# Computed values of c-axis product of resistivity and mean free path and elastic constant C11 for elemental crystals

I used GPAW 26.7.0 with PBE to calculate the c-axis product of resistivity and mean free path and elastic constant C11 of 7 elemental crystals. The table collects the results.

```
crystal      c-axis product of resistivity and mean free path (×10⁻¹⁶ Ω m²)  C11 (GPa)
Tl (hcp)                                                               9.08         30
In (I4/mmm)                                                            7.84         35
Mg (hcp)                                                               8.91         60
Ag (hcp)                                                               9.09        139
Zr (hcp)                                                              10.30        144
Hf (hcp)                                                              11.88        181
Mo (bcc)                                                               6.12        454
```

In this table the largest c-axis product of resistivity and mean free path belongs to Hf, with 11.88 ×10⁻¹⁶ Ω m², and the smallest c-axis product of resistivity and mean free path to Mo, with 6.12 ×10⁻¹⁶ Ω m². I see no clear relation between the elastic constant C11 and the c-axis product of resistivity and mean free path in this table.